Crystals of three elements: mean nearest-neighbour distance and effective hole mass

The table below lists the mean nearest-neighbour distance and effective hole mass of 17 crystals of three elements. I calculate all values with PBE+D3(BJ) in GPAW.

| crystal | structure | mean nearest-neighbour distance (Å) | hole mass (mₑ) |
|---|---|---|---|
| ZrPtS4 | P3m1 | 2.4719 | 1.13 |
| LiAsBr4 | C2/m | 2.6599 | 0.95 |
| W3MoSe8 | Pmm2 | 2.5312 | 0.86 |
| MoSeS | P3m1 | 2.4533 | 0.84 |
| Mo4Se3S5 | Pm | 2.4281 | 0.81 |
| Mo2SeS3 | Pmm2 | 2.4192 | 0.77 |
| Sb3AsSe3 | R3m | 2.4867 | 0.74 |
| ZrHfS4 | C2/m | 2.5426 | 0.64 |
| Sn2Se3S | C2/m | 2.6757 | 0.61 |
| WTeSe | P-6m2 | 2.6286 | 0.58 |
| Mg2IBr3 | P3m1 | 2.7229 | 0.57 |
| B2PN | Pmm2 | 1.5567 | 0.51 |
| Si2AsP | Cm | 2.3055 | 0.47 |
| MgCdTe2 | R3m | 2.7830 | 0.37 |
| BaMg2Sb2 | P-3m1 | 2.9966 | 0.23 |
| Al3SbAs2 | I-4m2 | 2.5031 | 0.22 |
| Ga4TeSe3 | P-3m1 | 2.4919 | 0.15 |

Here the effective hole mass and the mean nearest-neighbour distance seem unrelated, at least in any way the table makes clear. The mean nearest-neighbour distance hardly separates W3MoSe8 (2.5312 Å) from Ga4TeSe3 (2.4919 Å), while the effective hole mass does: 0.86 mₑ for W3MoSe8, 0.15 mₑ for Ga4TeSe3.